The values in the table below are the volume per atom and maximum zone-centre phonon frequency without LO shift of 15 crystals of space group I4/mmm, calculated with SevenNet-l3i5 using SevenNet 0.13.0. The mean atomic mass follows from the formula of each crystal and is not one of the calculated results.

<table>
<tr><th>crystal</th><th>volume per atom (Å³)</th><th>max. phonon at Γ, no LO shift (cm⁻¹)</th><th>mean atomic mass (u)</th></tr>
<tr><td>Au2BC2</td><td>14.1</td><td>1368</td><td>85.75</td></tr>
<tr><td>Pd2BC2</td><td>11.0</td><td>1331</td><td>49.53</td></tr>
<tr><td>Li2MgNb2O7</td><td>12.1</td><td>751</td><td>28.00</td></tr>
<tr><td>Hf2Pb3O7</td><td>15.2</td><td>665</td><td>90.88</td></tr>
<tr><td>Ca2HfO4</td><td>14.4</td><td>642</td><td>46.09</td></tr>
<tr><td>Ca2VO4</td><td>12.5</td><td>598</td><td>27.87</td></tr>
<tr><td>Zr4TaC5</td><td>12.8</td><td>588</td><td>60.59</td></tr>
<tr><td>TaSi2</td><td>14.5</td><td>432</td><td>79.04</td></tr>
<tr><td>Li5Br4Cl</td><td>20.3</td><td>335</td><td>38.98</td></tr>
<tr><td>Al5In2</td><td>19.5</td><td>264</td><td>52.08</td></tr>
<tr><td>InNi3</td><td>13.0</td><td>239</td><td>72.72</td></tr>
<tr><td>Ni2Pt</td><td>12.7</td><td>239</td><td>104.16</td></tr>
<tr><td>Ge2SnS3</td><td>22.3</td><td>225</td><td>60.02</td></tr>
<tr><td>Na2SrTa2Te7</td><td>34.9</td><td>172</td><td>115.72</td></tr>
<tr><td>Sn4PbSe5</td><td>28.3</td><td>133</td><td>107.69</td></tr>
</table>

Of all the crystals in the table, Au2BC2 has the highest maximum zone-centre phonon frequency without LO shift, at 1368 cm⁻¹, while Sn4PbSe5 has the lowest, at 133 cm⁻¹. The volume per atom tends to move opposite to the maximum zone-centre phonon frequency without LO shift, in the sense that crystals whose maximum zone-centre phonon frequency without LO shift is higher mostly have a smaller volume per atom. Not every pair fits, though. Hf2Pb3O7 has a maximum zone-centre phonon frequency without LO shift of 665 cm⁻¹ and Ni2Pt one of 239 cm⁻¹, so Hf2Pb3O7 is the one with the higher maximum zone-centre phonon frequency without LO shift, and still its volume per atom of 15.2 Å³ is larger than the 12.7 Å³ of Ni2Pt. A further case is Au2BC2 set against Ca2VO4. Even though the maximum zone-centre phonon frequency without LO shift of Au2BC2 (1368 cm⁻¹) is higher than that of Ca2VO4 (598 cm⁻¹), its volume per atom is larger, at 14.1 Å³ compared with 12.5 Å³ for Ca2VO4. The mean maximum zone-centre phonon frequency without LO shift is 1096 cm⁻¹ for the 3 crystals that contain carbon and 391 cm⁻¹ for all the others.